Computed mean nearest-neighbour distance and minimum direct gap of crystals of three elements

The table lists 6 crystals of three elements with their mean nearest-neighbour distance and minimum direct gap. We calculated these values with PBE, using VASP 6.6.1.

| crystal | structure | mean nearest-neighbour distance (Å) | minimum direct gap (eV) |
|---|---|---|---|
| HfTi2O6 | C222 | 1.8346 | 3.79 |
| GeSn3O8 | P3m1 | 1.8459 | 1.39 |
| NbBiO4 | Cmmm | 2.0524 | 1.47 |
| NaRhO2 | Fd-3m | 2.1659 | 1.33 |
| CdHgS2 | C2 | 2.4597 | 0.86 |
| SrZn2P2 | P-3m1 | 2.5917 | 0.84 |

SrZn2P2 has the largest mean nearest-neighbour distance in the table, at 2.5917 Å. HfTi2O6 has the smallest, at 1.8346 Å. In most cases, the crystals with a larger mean nearest-neighbour distance have a smaller minimum direct gap. Compare NbBiO4 with GeSn3O8. The mean nearest-neighbour distance is larger for NbBiO4 (2.0524 Å against 1.8459 Å). The minimum direct gap is larger for NbBiO4 (1.47 eV against 1.39 eV). HfTi2O6 and GeSn3O8 have nearly the same mean nearest-neighbour distance, at 1.8346 Å and 1.8459 Å. Their minimum direct gaps differ clearly, at 3.79 eV and 1.39 eV.